Here you will find calculated values of the densities of states near the Fermi level for 13 crystals that contain yttrium. The calculations were done with r2SCAN in VASP 6.6.1. The crystal structures had been relaxed with PBEsol before these calculations were made. The mean atomic mass in the table is not a result of the calculations. It follows directly from the chemical formula.

| crystal | DOS within 0.2 eV of the Fermi level (states/eV per atom) | mean atomic mass (u) |
|---|---|---|
| BaY2Zr (P-6m2) | 1.1 | 102 |
| Lu2YAlO6 (P4/mmm) | 0.8 | 56 |
| YNi5 (P6/mmm) | 0.7 | 64 |
| YCoNi4 (Cmmm) | 0.7 | 64 |
| YZnSi (P-62m) | 0.6 | 61 |
| YS (rock salt) | 0.4 | 60 |
| YInAu2 (Heusler) | 0.4 | 149 |
| SrYGa8 (C2/m) | 0.3 | 73 |
| Y2TlP3 (P-6m2) | 0.3 | 79 |
| Y2Al2SiGe (Amm2) | 0.3 | 55 |
| YCuAs2 (P4/nmm) | 0.2 | 76 |
| Sr2Y2P2C (P-6m2) | 0.1 | 61 |
| GdYSb2 (R-3m) | 0.1 | 122 |

There is no clear connection between the mean atomic mass and the density of states near the Fermi level among these crystals. Lu2YAlO6 and Y2Al2SiGe are a useful pair to compare. Their mean atomic mass is nearly equal, 56 u and 55 u, while the density of states near the Fermi level differs clearly, 0.8 states/eV per atom and 0.3 states/eV per atom.